We calculated the gap between filled and empty levels and maximum atomic spin moment of 14 point defects in crystals that contain lead. The method was PBE. The program was VASP. The results are collected in the table below.

\begin{tabular}{lrrrr}
\hline
crystal & crystal structure & defect & gap between filled and empty levels (eV) & max. spin moment of an atom (μB) \\
\hline
EuPbS2 & R-3m & 25\% Li & 0.00 & 6.479 \\
Fe2PbAs2H2O10 & C2/m & 16.7\% Pt & 0.04 & 3.974 \\
TiPbSb2 & R3m & Ti-on-Pb antisite, cell of 28 atoms & 0.00 & 0.585 \\
PbSbClO2 & Cmcm & Cu-doped, cell of 30 atoms & 0.84 & 0.559 \\
Rb2PbO3 & Cmc2\_1 & Al-doped, cell of 36 atoms & 0.69 & 0.533 \\
SiPbB2O6 & R-3 & In-doped, cell of 40 atoms & 0.27 & 0.439 \\
Ca3PbF8 & Cmmm & O-doped, cell of 24 atoms & 0.71 & 0.425 \\
GePbB2O6 & R-3 & Bi-doped, cell of 40 atoms & 0.00 & 0.403 \\
BaSn2PbF8 & – & F vacancy (site 4 of 4), sheet, cell of 23 atoms & 1.07 & 0.336 \\
La2SnPbO6 & R-3 & In-doped, cell of 40 atoms & 0.19 & 0.324 \\
Al2SnPbO6 & R3 & 8.33\% P & 0.10 & 0.287 \\
PbTiO3 & P4mm & 25\% Sb & 0.10 & 0.240 \\
Li4PbSe2I2 & P4/mmm & 12.5\% S & 0.00 & 0.060 \\
Si2PbN4 & I-42d & In-doped, cell of 28 atoms & 0.00 & 0.060 \\
\hline
\end{tabular}

The maximum atomic spin moment and the gap between filled and empty levels do not follow each other in any clear way. Knowing one does not tell you the other in this table.